### Calculated Fermi velocity, density of states near the Fermi level and mean nearest-neighbour distance for crystals of space group P4/mmm

We ran LDA calculations in CP2K for 11 crystals of space group P4/mmm, and the table gives their Fermi velocity, density of states near the Fermi level and mean nearest-neighbour distance.

```json
[
  {"crystal": "TiAlCo2", "mean Fermi velocity (×10⁵ m/s)": 2.91, "DOS within 0.2 eV of the Fermi level (states/eV per atom)": 0.7, "mean nearest-neighbour distance (Å)": 2.4699},
  {"crystal": "Al2CoAg", "mean Fermi velocity (×10⁵ m/s)": 6.01, "DOS within 0.2 eV of the Fermi level (states/eV per atom)": 0.4, "mean nearest-neighbour distance (Å)": 2.5138},
  {"crystal": "ScInP2", "mean Fermi velocity (×10⁵ m/s)": 5.66, "DOS within 0.2 eV of the Fermi level (states/eV per atom)": 0.3, "mean nearest-neighbour distance (Å)": 2.6461},
  {"crystal": "Al2SbP", "mean Fermi velocity (×10⁵ m/s)": 6.27, "DOS within 0.2 eV of the Fermi level (states/eV per atom)": 0.5, "mean nearest-neighbour distance (Å)": 2.6764},
  {"crystal": "Al2TeS", "mean Fermi velocity (×10⁵ m/s)": 8.39, "DOS within 0.2 eV of the Fermi level (states/eV per atom)": 0.3, "mean nearest-neighbour distance (Å)": 2.7325},
  {"crystal": "ZnPbSeS", "mean Fermi velocity (×10⁵ m/s)": 7.67, "DOS within 0.2 eV of the Fermi level (states/eV per atom)": 0.2, "mean nearest-neighbour distance (Å)": 2.7573},
  {"crystal": "HgPbSeS", "mean Fermi velocity (×10⁵ m/s)": 6.57, "DOS within 0.2 eV of the Fermi level (states/eV per atom)": 0.3, "mean nearest-neighbour distance (Å)": 2.8384},
  {"crystal": "HgSnTeSe", "mean Fermi velocity (×10⁵ m/s)": 7.22, "DOS within 0.2 eV of the Fermi level (states/eV per atom)": 0.3, "mean nearest-neighbour distance (Å)": 2.9318},
  {"crystal": "HgCdTe2", "mean Fermi velocity (×10⁵ m/s)": 7.12, "DOS within 0.2 eV of the Fermi level (states/eV per atom)": 0.5, "mean nearest-neighbour distance (Å)": 2.9852},
  {"crystal": "CuPbBi2", "mean Fermi velocity (×10⁵ m/s)": 9.75, "DOS within 0.2 eV of the Fermi level (states/eV per atom)": 0.5, "mean nearest-neighbour distance (Å)": 3.0395},
  {"crystal": "MgPbBi2", "mean Fermi velocity (×10⁵ m/s)": 9.77, "DOS within 0.2 eV of the Fermi level (states/eV per atom)": 0.5, "mean nearest-neighbour distance (Å)": 3.2611}
]
```

The mean nearest-neighbour distance ranges from 2.4699 Å for TiAlCo2 up to 3.2611 Å for MgPbBi2. The mean nearest-neighbour distance and the Fermi velocity tend to rise together: a larger mean nearest-neighbour distance usually comes with a higher Fermi velocity. The tendency does not hold for HgCdTe2 and Al2TeS. The mean nearest-neighbour distance of HgCdTe2 is larger, at 2.9852 Å against 2.7325 Å, but its Fermi velocity is lower: 7.12 ×10⁵ m/s against 8.39 ×10⁵ m/s.